**Calculated surface energy, density of states near the Fermi level and work function for films with (10-10) faces that contain nitrogen**

The table below lists the surface energy, density of states near the Fermi level and work function of 6 films with (10-10) faces that contain nitrogen, all calculated with PBE in GPAW 26.7.0.

```
crystal,crystal structure,film,surface energy (J/m²),DOS within 0.2 eV of the Fermi level (states/eV per atom),work function (eV)
TaN(10-10),NiAs type,7.6 Å,2.182,0.49,4.4
Zr2TiN3(10-10),P-3m1,5.5 Å,2.496,0.57,3.6
TaMoN2(10-10),P-3m1,10.0 Å,1.957,0.42,4.2
TiNb2CN2(10-10),P-3m1,5.4 Å,2.320,0.53,4.0
Zr2HfN3(10-10),P-3m1,5.6 Å,2.485,0.49,3.8
ZrN(10-10),NiAs type,13.8 Å,2.062,0.38,3.4
```

Crystals with a higher surface energy mostly have a higher density of states near the Fermi level as well, though not in every case. This does not hold for Zr2HfN3(10-10) and TiNb2CN2(10-10), though: the surface energy of Zr2HfN3(10-10) is higher (2.485 J/m² compared with 2.320 J/m²), yet its density of states near the Fermi level is lower than that of TiNb2CN2(10-10) (0.49 states/eV per atom compared with 0.53 states/eV per atom). Of all the crystals here, TaMoN2(10-10) has the lowest surface energy, 1.957 J/m², and Zr2TiN3(10-10) the highest, 2.496 J/m². For the 3 crystals that contain zirconium, the surface energy averages 2.348 J/m². The others average 2.153 J/m².